Calculated minimum optical phonon frequency, volume per atom, maximum zone-centre phonon frequency without LO shift and band gap, crystals that contain cadmium

Calculated values of minimum optical phonon frequency, volume per atom, maximum zone-centre phonon frequency without LO shift and band gap for 11 crystals that contain cadmium are given below. All runs used LDA in CP2K.

```
crystal              min. optical phonon at Γ (cm⁻¹)  volume per atom (Å³)  max. phonon at Γ, no LO shift (cm⁻¹)  band gap (eV)
CdAl2O4 (spinel)                                 138                 10.27                                   788          2.841
CdPbI4 (R-3m)                                     16                 36.52                                   144          1.706
ZnCdTe2 (P-4m2)                                   44                 30.32                                   181          0.906
Cd3SeS2 (P3m1)                                    33                 25.41                                   298          0.529
CdS (NiAs type)                                   60                 19.79                                   264          0.481
ZnCdHgS3 (P3m1)                                   29                 22.52                                   336          0.356
ZnCdO2 (P3m1)                                     61                 13.51                                   561          0.000
Cd2TeS (P3m1)                                     31                 28.78                                   266          0.000
Cd2HgTe2Se (P3m1)                                 22                 31.66                                   174          0.000
HgCdSe2 (P3m1)                                    26                 27.85                                   189          0.000
Cs2CdSnCl6 (P4/mmm)                               33                 29.64                                   264          0.000
```

The table showed a tendency for the volume per atom to be smaller in crystals whose maximum zone-centre phonon frequency without LO shift was higher. One case ran the other way: Cd3SeS2, with the higher maximum zone-centre phonon frequency without LO shift (298 cm⁻¹ against 264 cm⁻¹ for CdS), had a volume per atom of 25.41 Å³, larger than the 19.79 Å³ of CdS. For the 3 crystals that contain tellurium, the mean volume per atom came to 30.25 Å³. For the remaining crystals it came to 23.19 Å³. The densities from LDA were likely slightly too high, since this method usually gives volumes slightly smaller than measured. These calculations did not show whether all of these crystals can be made. Some of them exist only on paper.